**Crystals of space group P4/mmm, calculated minimum direct gaps**

Calculations with SCAN in GPAW gave the minimum direct gaps shown here. The set covers 15 crystals of space group P4/mmm. The input structures had been relaxed with PBEsol first. The column of mean atomic mass needs no calculation. The formula fixes it. These results say nothing about whether each crystal can be made. Some of the crystals are only known on paper.

```
crystal    minimum direct gap (eV)  mean atomic mass (u)
Pb2SeS                       0.352                131.36
K3BaSe2I                     1.236                 77.07
K3BaSe2Br                    1.242                 70.35
K3BaSe2Cl                    1.281                 64.00
ScInN2                       1.361                 46.95
Sr2TiPbO6                    1.555                 52.63
ZrTiPb2O6                    2.066                 64.95
TiSnPb2O6                    2.251                 67.70
Ca2ZrTiO6                    2.418                 31.52
BaZrAl2O6                    2.545                 37.85
Sr2HfTiO6                    2.579                 49.76
Sr2ZrTiO6                    2.589                 41.03
SrZrAl2O6                    2.770                 32.88
Sr2TiSnO6                    2.843                 43.78
ZrAl2PbO6                    3.083                 44.84
```

The minimum direct gap spans from 0.352 eV for Pb2SeS to 3.083 eV for ZrAl2PbO6. In most cases, where the minimum direct gap is larger, the mean atomic mass is lower. Not all pairs follow the trend. ZrAl2PbO6 has a larger minimum direct gap than Ca2ZrTiO6 (3.083 eV vs. 2.418 eV). Its mean atomic mass is higher, though: 44.84 u vs. 31.52 u. Group 1: the 10 crystals that contain oxygen, mean minimum direct gap 2.470 eV. Group 2: all others, mean minimum direct gap 1.094 eV. One element changes down a group: K3BaSe2Cl 1.281 eV, K3BaSe2Br 1.242 eV, K3BaSe2I 1.236 eV. The minimum direct gap falls at each step.